Calculations with HSE06 in VASP gave the maximum atomic spin moment and maximum gap near the Fermi level of the 7 hydrogen-doped crystals listed here. The geometries used here came from an earlier relaxation with r2SCAN.

| crystal | crystal structure | defect | max. spin moment of an atom (μB) | max. gap near the Fermi level (eV) |
|---|---|---|---|---|
| Li2O | antifluorite | H-doped, cell of 48 atoms | 0.01 | 6.3 |
| La2O3 | P-3m1 | H-doped, cell of 45 atoms | 0.04 | 4.8 |
| BeO | wurtzite | H-doped, cell of 72 atoms | 0.14 | 5.8 |
| HfO2 | Pca2_1 | H-doped, cell of 24 atoms | 0.19 | 3.9 |
| SrTiO3 | I4/mcm | H-doped, cell of 40 atoms | 0.39 | 2.3 |
| GeNi2O4 | spinel | H-doped, cell of 28 atoms | 1.72 | 2.1 |
| CaCrF4 | I4/mcm | H-doped, cell of 24 atoms | 3.74 | 4.6 |

The largest maximum gap near the Fermi level was calculated for H-doped Li2O, at 6.3 eV, and the smallest maximum gap near the Fermi level for H-doped GeNi2O4, at 2.1 eV. The crystals with the larger maximum atomic spin moment generally had the smaller maximum gap near the Fermi level. An exception was H-doped CaCrF4: its maximum atomic spin moment of 3.74 μB was larger than the 0.39 μB of H-doped SrTiO3, yet its maximum gap near the Fermi level, 4.6 eV, was larger than that of H-doped SrTiO3, 2.3 eV.